**Table of formation energy and band gap for crystals of space group Imm2 that contain lead**

For 8 crystals of space group Imm2 that contain lead, I calculated the formation energy and band gap with PBE in SIESTA 5.4.2, and the results are in the table below. Only the mean atomic mass is not a result of the calculations, since it follows from the formula.

| crystal | formation energy (eV/atom) | mean atomic mass (u) | band gap (eV) |
|---|---|---|---|
| Mg3Pb2SeS4 | -0.9841 | 69.45 | 1.09 |
| ScPb2BiO6 | -1.5884 | 76.43 | 0.95 |
| SnPb4Te4Se | -0.4451 | 153.69 | 0.48 |
| Pb3TeSeS | -0.5353 | 143.37 | 0.45 |
| Si4Ge3Pb3 | 0.2668 | 95.18 | 0.00 |
| Li3PbC2 | 0.5471 | 42.01 | 0.00 |
| GePbC14 | 1.1830 | 28.00 | 0.00 |
| Si2SnPbC2 | 0.3384 | 67.68 | 0.00 |

Averaged over the 3 crystals that contain carbon, the band gap comes to 0.00 eV. For the rest it is 0.59 eV. On the whole, the formation energy falls as the band gap rises in this table. Mg3Pb2SeS4 doesn't follow this. Its band gap is larger than that of ScPb2BiO6 (1.09 eV against 0.95 eV), yet its formation energy, -0.9841 eV/atom, is higher than the -1.5884 eV/atom of ScPb2BiO6.